## Crystals of space group C222 that contain oxygen: volume per atom, density, lattice parameter b and lattice parameter c

What follows is a table of volume per atom, density, lattice parameter b and lattice parameter c for 7 crystals of space group C222 that contain oxygen, computed with PET-MAD-S 1.6+D3(BJ) in UPET.

\begin{tabular}{lrrrr}
\hline
crystal & volume per atom (Å³) & density (g/cm³) & b (Å) & c (Å) \\
\hline
HfSi2O6 & 16.75 & 3.64 & 9.81 & 5.959 \\
Si2SnO6 & 16.06 & 3.11 & 9.51 & 5.859 \\
TiSi2O6 & 15.49 & 2.38 & 9.42 & 5.791 \\
Y2TaNbO8 & 14.61 & 5.49 & 10.99 & 5.649 \\
Si2GeO6 & 14.43 & 2.87 & 9.01 & 5.642 \\
ZrHf2TiO8 & 13.38 & 6.46 & 10.32 & 5.584 \\
ZrTi3O8 & 12.01 & 4.18 & 9.80 & 5.430 \\
\hline
\end{tabular}

In general, a higher density comes with a larger lattice parameter b in this table. An exception shows up with Si2GeO6, whose density of 2.87 g/cm³ is higher than that of TiSi2O6 (2.38 g/cm³). Its lattice parameter b, 9.01 Å, is nonetheless smaller than the 9.42 Å of TiSi2O6.